### Table of band gap, mean nearest-neighbour distance and density for crystals that contain sulfur

This table gives band gap, mean nearest-neighbour distance and density for 14 crystals that contain sulfur. They were computed in VASP at the LDA level. The column of mean atomic mass is derived from the formula alone and involves no calculation.

| crystal | structure | band gap (eV) | mean atomic mass (u) | mean nearest-neighbour distance (Å) | density (g/cm³) |
|---|---|---|---|---|---|
| ReTeS | P6_3mc | 0.0 | 115.29 | 2.49 | 9.693 |
| HfS2 | Pca2_1 | 0.9 | 80.87 | 2.48 | 7.204 |
| Cr3Ag3Te3Se2S | Cm | 0.0 | 87.70 | 2.50 | 6.989 |
| TaMoSeS3 | P3m1 | 0.0 | 75.34 | 2.44 | 6.829 |
| PtSn2Se2S4 | P3m1 | 0.0 | 79.85 | 2.54 | 6.312 |
| In2CS | R3m | 0.0 | 68.43 | 2.25 | 5.668 |
| ZnPbS2 | R3m | 0.4 | 84.17 | 2.42 | 5.659 |
| GeSnSeS | P4/mmm | 0.0 | 75.59 | 2.79 | 5.610 |
| ZnCu2PbS4 | I-4 | 0.0 | 65.99 | 2.29 | 5.587 |
| PbSnS2 | R3m | 0.7 | 97.51 | 2.63 | 5.350 |
| Zn3SeS2 | Cc | 1.8 | 56.54 | 2.31 | 4.785 |
| CuS2 | Pnnm | 0.0 | 42.56 | 2.14 | 4.593 |
| Si2SeS3 | P-3m1 | 0.8 | 38.55 | 2.32 | 3.484 |
| Al2CdS4 | I-4 | 2.9 | 42.09 | 2.29 | 3.266 |

The mean nearest-neighbour distance is largest for GeSnSeS (2.79 Å) and smallest for CuS2 (2.14 Å). Crystals with a higher mean atomic mass mostly have a larger mean nearest-neighbour distance as well. The tendency does not hold for ReTeS and GeSnSeS. Although the mean atomic mass of ReTeS, 115.29 u, is higher than that of GeSnSeS, 75.59 u, its mean nearest-neighbour distance of 2.49 Å is smaller than the 2.79 Å of GeSnSeS.